Computed lattice parameter b, density and lattice parameter c for a set of crystals of space group P2_1 that contain ruthenium

Listed below are 11 crystals of space group P2_1 that contain ruthenium together with their lattice parameter b, density and lattice parameter c. Each value comes from a calculation with PBE in VASP.

| crystal | b (Å) | density (g/cm³) | c (Å) |
|---|---|---|---|
| CoRuSn2 | 5.1435 | 9.75 | 5.142 |
| PdRuGe2 | 4.9436 | 9.70 | 4.999 |
| NiRuGe2 | 4.8316 | 9.16 | 4.812 |
| Ru2BSb | 5.0878 | 9.06 | 5.612 |
| Ru2SiGe | 4.8168 | 9.00 | 4.826 |
| GaRu2P | 4.8245 | 9.00 | 4.864 |
| NiRuSiGe | 4.6824 | 8.28 | 4.765 |
| Ru2Sb2TeS | 6.4164 | 8.06 | 6.523 |
| CoRuSi2 | 4.6105 | 7.33 | 4.612 |
| NiRuSi2 | 4.6450 | 7.28 | 4.606 |
| Al2NiRu | 4.7369 | 6.64 | 4.759 |

The lattice parameter c ranges from 4.606 Å for NiRuSi2 to 6.523 Å for Ru2Sb2TeS. The lattice parameter c and the lattice parameter b mostly move in the same direction. A crystal with a larger lattice parameter c usually also has a larger lattice parameter b. Comparing Ru2BSb with CoRuSn2 shows an exception. The lattice parameter c of Ru2BSb is larger (5.612 Å against 5.142 Å), while its lattice parameter b is smaller (5.0878 Å against 5.1435 Å). The mean lattice parameter c is 4.702 Å for the 4 crystals that contain silicon, and 5.244 Å for all the others.